Gap between filled and empty levels and defect formation energy for point defects in crystals that contain molybdenum

This table collects calculated gap between filled and empty levels and defect formation energy for 9 point defects in crystals that contain molybdenum, obtained with PBE+D3(BJ) as implemented in GPAW 26.7.0.

\begin{tabular}{lrrrr}
\hline
crystal & crystal structure & defect & gap between filled and empty levels (eV) & defect formation energy (eV) \\
\hline
W2MoSe2S4 & Cm & Se-on-S antisite (site 1 of 4), cell of 27 atoms & 0.792 & 0.6 \\
Mo4SeS7 & P3m1 & S-on-Se antisite, cell of 48 atoms & 0.669 & -0.6 \\
Mo4Te2Se5S & Pm & S-on-Te antisite (site 1 of 2), cell of 24 atoms & 0.568 & -1.3 \\
WMo3Se4S4 & P3m1 & Se-on-S antisite (site 2 of 4), cell of 36 atoms & 0.470 & 0.6 \\
WMo2S6 & Cm & S vacancy (site 5 of 6), cell of 26 atoms & 0.283 & 3.3 \\
WMoTeSe3 & Imm2 & Mo vacancy, cell of 23 atoms & 0.027 & 5.0 \\
WMoS4 & R3m & W vacancy, cell of 23 atoms & 0.000 & 6.4 \\
WMoSe2S2 & P3m1 & Se-on-W antisite, cell of 24 atoms & 0.000 & 5.5 \\
W3MoSe8 & Pmm2 & W vacancy (site 3 of 3), cell of 23 atoms & 0.000 & 4.9 \\
\hline
\end{tabular}

Across the table, defect formation energy and gap between filled and empty levels tend to move in opposite directions: where the defect formation energy is higher, the gap between filled and empty levels is mostly smaller. Compared with the S-on-Te antisite in Mo4Te2Se5S, the Se-on-S antisite in W2MoSe2S4 has the higher defect formation energy (0.6 eV against -1.3 eV), but its gap between filled and empty levels, 0.792 eV, is larger than the 0.568 eV of the S-on-Te antisite in Mo4Te2Se5S.

The defects are neutral, and their energies are for atoms exchanged with the pure elements.